Listed below are the maximum shift of a host atom and outward shift of the neighbours of 11 point defects in crystals that contain antimony, as calculated with PBE in VASP.

| crystal | crystal structure | defect | max. shift of a host atom (Å) | mean outward shift of neighbours (Å) |
|---|---|---|---|---|
| Al5SbAs3P | Imm2 | As vacancy (site 2 of 3), cell of 29 atoms | 0.3 | -0.249 |
| Ga2In3Sb2P3 | R3m | P-on-Ga antisite (site 2 of 2), cell of 30 atoms | 0.2 | 0.032 |
| BiSbAs2O10 | P-1 | O vacancy (site 3 of 5), cell of 27 atoms | 0.3 | 0.120 |
| Al2Ga4SbAs5 | P3m1 | As-on-Ga antisite (site 4 of 4), cell of 36 atoms | 0.1 | 0.124 |
| Fe2BiSbO6 | R3 | Sb-on-Fe antisite (6-fold site), cell of 30 atoms | 0.3 | -0.005 |
| SrCu2Sb2 | P4/nmm | Sb vacancy (5-fold site), cell of 29 atoms | 0.5 | -0.340 |
| Mg3Sb2 | P-3m1 | Mg vacancy (6-fold site), cell of 29 atoms | 0.1 | 0.059 |
| In2SbP | P3m1 | Sb-on-In antisite (next to 1 P and 3 Sb), cell of 36 atoms | 0.2 | 0.110 |
| Al5Ga3Sb8 | Cm | Al-on-Sb antisite (site 6 of 6), cell of 32 atoms | 0.1 | -0.094 |
| GaInSbP | P3m1 | In-on-Sb antisite, cell of 36 atoms | 0.2 | -0.042 |
| GaIn4Sb3P2 | R3m | In-on-P antisite (next to 1 Ga and 3 In), cell of 30 atoms | 0.3 | 0.172 |

No clear connection between maximum shift of a host atom and outward shift of the neighbours can be seen in these data. Of all entries, the In-on-P antisite in GaIn4Sb3P2 has the largest outward shift of the neighbours (0.172 Å) and the Sb vacancy in SrCu2Sb2 the smallest (-0.340 Å).